For 13 crystals that contain niobium, the formation energy, volume per atom and longitudinal speed of sound were calculated with r2SCAN using GPAW 26.7.0, and the results are given below.

```
crystal     structure  formation energy (eV/atom)  volume per atom (Å³)  longitudinal speed of sound (km/s)
NbAg3Te3Se        R3m                       -0.37                32.144                                2.55
NbAu3Te3Se        R3m                       -0.34                30.238                                2.65
NbTe4          P4/mcc                       -0.37                29.968                                3.28
NbCu3Te4        I-42m                       -0.16                26.947                                3.50
NbAs           I4_1md                       -0.80                17.576                                6.14
Nb3Pt           Pm-3n                       -0.45                17.293                                5.39
NbPt             Pmma                       -0.67                16.254                                5.13
NbGe2          P6_222                       -0.35                16.104                                6.20
NbP            I4_1md                       -1.11                15.965                                7.34
NbSi             Cmmm                       -0.34                15.719                                6.68
NbAl6Mo          Cmmm                       -0.40                15.333                                7.67
NbC         rock salt                       -0.70                11.219                                8.73
NbB2           P6/mmm                       -0.76                 9.219                                9.18
```

Crystals with a higher longitudinal speed of sound mostly have a smaller volume per atom, though not without exception. Against this tendency, NbAs combines a higher longitudinal speed of sound than NbPt (6.14 km/s against 5.13 km/s) with a volume per atom that is larger (17.576 Å³ against 16.254 Å³). A mean longitudinal speed of sound of 3.00 km/s holds for the 4 crystals that contain tellurium, and a mean of 6.94 km/s for all others.